The table lists 10 iridium-doped crystals. For each one it gives the change in volume per atom and distance to the site's neighbours. All values were calculated with r2SCAN+D3(BJ) in the unnamed code.

```
crystal  crystal structure                      defect  change in volume (%)  mean distance to neighbours (Å)
MoSe2             P6_3/mmc  Ir-doped, cell of 24 atoms                  0.38                           2.5319
Ta2O5                 Cmmm  Ir-doped, cell of 28 atoms                 −0.61                           1.9495
SnSe2            CdI2 type  Ir-doped, cell of 27 atoms                 −3.88                           2.5004
SiO2                rutile  Ir-doped, cell of 48 atoms                  2.46                           1.9364
InSe                 P-6m2  Ir-doped, cell of 32 atoms                 −1.69                           2.4337
LiNbO3                 R3c  Ir-doped, cell of 40 atoms                 −0.95                           1.9608
SnS2                 Fd-3m  Ir-doped, cell of 24 atoms                 −1.24                           2.3732
WSe2              P6_3/mmc  Ir-doped, cell of 24 atoms                  0.54                           2.5651
ZnS                 P6_3mc  Ir-doped, cell of 48 atoms                  0.18                           2.3524
GaSb           zinc blende  Ir-doped, cell of 32 atoms                 −0.41                           2.5372
```

The change in volume per atom ranges from −3.88 % for Ir-doped SnSe2 up to 2.46 % for Ir-doped SiO2. There is no obvious pattern between the distance to the site's neighbours and the change in volume per atom in these data. Compare Ir-doped Ta2O5 and Ir-doped SiO2. Their distance to the site's neighbours barely differs: 1.9495 Å against 1.9364 Å. Their change in volume per atom does: −0.61 % against 2.46 %.